Calculations with PET-MAD-S 1.6 in UPET provide the volume per atom, density and lattice parameter c of the 9 crystals of space group C222 that contain aluminium compiled below. Unlike the other quantities, the mean atomic mass is obtained from the formula rather than from the calculations.

| crystal | volume per atom (Å³) | density (g/cm³) | mean atomic mass (u) | c (Å) |
|---|---|---|---|---|
| NbAl6W2 | 15.60 | 7.4 | 69 | 6.82 |
| Al8Cu2PtRu | 15.23 | 5.8 | 53 | 8.50 |
| Al8Cu2AgAu | 15.93 | 5.6 | 54 | 8.66 |
| AlGa5Sb6 | 29.02 | 5.3 | 92 | 6.15 |
| AlGaIn4As6 | 26.46 | 5.3 | 84 | 5.94 |
| AlGa4InAs6 | 23.71 | 5.1 | 73 | 5.74 |
| Ti2TaAl6 | 16.43 | 4.9 | 49 | 6.96 |
| Al8Cu3Ru | 14.86 | 4.7 | 42 | 8.45 |
| Al3AsP2 | 21.29 | 2.8 | 36 | 5.54 |

The lattice parameter c of Al8Cu2AgAu, 8.66 Å, is the largest lattice parameter c in the set. At the other end lies Al3AsP2, with 5.54 Å. For the majority of entries, a larger lattice parameter c is accompanied by a smaller volume per atom. AlGa5Sb6 and Al3AsP2 run counter to this trend. The lattice parameter c is 6.15 Å for AlGa5Sb6 and 5.54 Å for Al3AsP2, whereas the volume per atom is 29.02 Å³ and 21.29 Å³, so that the volume per atom of AlGa5Sb6 is larger despite its larger lattice parameter c. Averaged over the 3 crystals that contain copper, the lattice parameter c is 8.54 Å. For the remaining crystals, the mean is 6.19 Å.